**Computed density of states near the Fermi level and distance to the site's neighbours across point defects in crystals that contain titanium**

Calculated with PBEsol in the unnamed plane-wave code, the density of states near the Fermi level and distance to the site's neighbours of 18 point defects in crystals that contain titanium are collected in the table below.

| crystal | crystal structure | defect | DOS within 0.4 eV of the Fermi level (states/eV per atom) | mean distance to neighbours (Å) |
|---|---|---|---|---|
| Ti3Au | Pm-3n | Pd-doped, cell of 64 atoms | 1.056 | 2.80 |
| Ti3Pd5 | P4/mmm | Zr-doped, cell of 32 atoms | 0.745 | 2.95 |
| Ti5Ge3 | P6_3/mcm | Zr-doped, cell of 32 atoms | 0.721 | 3.05 |
| Ti2In5 | P4/mbm | 12.5% Zr | 0.658 | 3.03 |
| TiNiSi | Pnma | Sn-doped, cell of 24 atoms | 0.570 | 2.60 |
| TiB | Pnma | Sc-doped, cell of 32 atoms | 0.550 | 2.42 |
| TiV7Al4C4 | Pm | 14.3% Nb | 0.517 | 2.13 |
| Hf2TiVSi4 | Pm | Mo-doped, cell of 32 atoms | 0.495 | 2.65 |
| Ti2Al9Ni2Cu2 | P3m1 | 25% Co | 0.461 | 2.59 |
| TiTaSi4 | Amm2 | 12.5% Ge | 0.418 | 2.61 |
| Ti2Si3Ge | P2 | Ga-doped, cell of 36 atoms | 0.385 | 2.69 |
| Ti2AlC | P6_3/mmc | 12.5% Sn | 0.376 | 2.97 |
| TiS | WC type | Mo-doped, cell of 36 atoms | 0.369 | 2.46 |
| TiTa2Nb2N5 | C2/m | 20% O | 0.354 | 2.29 |
| Hf2Ti4C3N3 | Cm | 12.5% Fe | 0.348 | 2.15 |
| TiTaNb2C4 | P4mm | V-doped, cell of 32 atoms | 0.342 | 2.16 |
| Hf4TiC2N3 | R3m | Ta-doped, cell of 30 atoms | 0.261 | 2.25 |
| LiTi2O4 | Imm2 | H-doped, cell of 35 atoms | 0.259 | 2.06 |

The largest distance to the site's neighbours in the table belongs to Zr-doped Ti5Ge3, at 3.05 Å, and the smallest to H-doped LiTi2O4, at 2.06 Å. Crystals with a higher density of states near the Fermi level mostly have a larger distance to the site's neighbours as well. Compare Sn-doped TiNiSi with Ti2AlC with 12.5% Sn: the density of states near the Fermi level is 0.570 states/eV per atom against 0.376 states/eV per atom, while the distance to the site's neighbours is 2.60 Å against 2.97 Å, so Sn-doped TiNiSi has the smaller distance to the site's neighbours despite the higher density of states near the Fermi level. Another case runs against the trend. TiV7Al4C4 with 14.3% Nb has a higher density of states near the Fermi level than Mo-doped TiS, 0.517 states/eV per atom against 0.369 states/eV per atom, but its distance to the site's neighbours of 2.13 Å is smaller than the 2.46 Å of Mo-doped TiS.